**A table of Debye temperature, bulk modulus, Young's modulus and volume per atom for crystals that contain zinc**

This table covers 7 crystals that contain zinc. For each, it gives the Debye temperature, bulk modulus, Young's modulus and volume per atom, calculated with r2SCAN in the unnamed code.

```
crystal     structure  elastic Debye temperature (K)  bulk modulus (GPa)  Young's modulus (GPa)  volume per atom (Å³)
MgZnO2         P4/mmm                            688               179.4                  259.3                 9.523
Zn3CdO4         Pm-3m                            459               177.5                  176.9                10.706
ZnFe2Co4Si     P4/mmm                            543               210.8                  282.1                11.027
ZnSnO3           C2/m                            412               139.2                  135.8                12.196
Li4Zn4As3P      P-43m                            425                63.2                  117.4                16.723
HfZn3Ga3         R-3m                            326                87.9                  129.7                17.707
ZnHg2Te2S          Cm                            170                48.0                   46.9                29.677
```

The volume per atom ranges from 9.523 Å³ for MgZnO2 to 29.677 Å³ for ZnHg2Te2S. Crystals with a larger volume per atom tend to have a lower Debye temperature.

ZnFe2Co4Si and Zn3CdO4 go against this trend. The volume per atom of ZnFe2Co4Si is larger (11.027 Å³ against 10.706 Å³). Yet its Debye temperature is higher: 543 K against 459 K. The mean volume per atom is 10.808 Å³ among the 3 crystals that contain oxygen and 18.784 Å³ among the remaining ones.